# Films that contain sulfur and their calculated minimum direct gap, ionisation energy and electron affinity

The table lists the minimum direct gap, ionisation energy and electron affinity of 11 films that contain sulfur, as calculated with PBE in CP2K 2026.2. Prior to these calculations, all structures were relaxed using LDA.

```
crystal          crystal structure    film  minimum direct gap (eV)  ionisation energy (eV)  electron affinity (eV)
CaMoS2Cl(100)                I-4m2   7.6 Å                     0.25                   5.111                   4.865
IrSbS(110)                  Pmn2_1  12.1 Å                     0.38                   4.978                   4.607
Pt3Se4S2(010)                   Cm   3.7 Å                     0.40                   4.621                   4.415
Sc2SeS2(100)                 I-4m2   7.5 Å                     0.44                   5.747                   5.304
K2PtS2(010)                   Immm  10.3 Å                     0.78                   3.994                   3.765
CdHgTeS(11-20)                P3m1   8.7 Å                     1.16                   5.356                   4.199
MgSnTeS(11-20)                 R3m  14.2 Å                     1.18                   4.453                   3.486
MgSnSeS(11-20)                 R3m   7.8 Å                     1.44                   4.792                   3.476
Cd5Te4S(11-20)                 R3m   4.5 Å                     2.26                   5.064                   2.803
BaS(110)                 rock salt   8.9 Å                     2.34                   3.756                   1.509
Zn5Se2S3(11-20)                R3m   5.7 Å                     2.52                   5.885                   3.406
```

The electron affinity is mostly smaller where the minimum direct gap is larger. This tendency is not followed by Sc2SeS2(100) and IrSbS(110). Although Sc2SeS2(100) has the larger minimum direct gap (0.44 eV against 0.38 eV), its electron affinity is larger (5.304 eV against 4.607 eV). Among the crystals listed, Zn5Se2S3(11-20) has the largest minimum direct gap, at 2.52 eV, and CaMoS2Cl(100) the smallest, at 0.25 eV.